### Computed maximum atomic spin moment and maximum gap near the Fermi level in selenium-doped crystals

Here are the maximum atomic spin moment and maximum gap near the Fermi level I got for 10 selenium-doped crystals. All values were calculated in VASP with HSE06. All structures had been relaxed with r2SCAN first, and the calculations here were done on those.

| crystal | crystal structure | defect | max. spin moment of an atom (μB) | max. gap near the Fermi level (eV) |
|---|---|---|---|---|
| BN | wurtzite | Se-doped, cell of 48 atoms | 0.355 | 1.82 |
| CuBC4N4 | P-43m | Se-doped, cell of 40 atoms | 0.394 | 2.02 |
| ZnI2 | – | Se-doped, sheet, cell of 36 atoms | 0.502 | 2.21 |
| MnH4Cl2O2 | C2/m | Se-doped, cell of 36 atoms | 4.592 | 2.32 |
| Ni2SiO4 | spinel | Se-doped, cell of 28 atoms | 1.738 | 2.48 |
| ZnAl2O4 | spinel | Se-doped, cell of 56 atoms | 0.436 | 2.77 |
| AgBC4N4 | P-43m | Se-doped, cell of 40 atoms | 0.403 | 2.97 |
| MgCN2 | R-3m | Se-doped, cell of 64 atoms | 0.306 | 3.19 |
| ScAlN2 | P3m1 | Se-doped, cell of 36 atoms | 0.141 | 3.48 |
| SrF2 | fluorite | Se-doped, cell of 24 atoms | 0.525 | 4.43 |

Se-doped SrF2 had the largest maximum gap near the Fermi level in the table (4.43 eV), and Se-doped BN had the smallest maximum gap near the Fermi level (1.82 eV). Across these crystals, knowing the maximum gap near the Fermi level told little about the maximum atomic spin moment. I split the table into the 3 crystals that contain boron and the remainder. The mean maximum gap near the Fermi level was 2.27 eV for the first group and 2.98 eV for the second.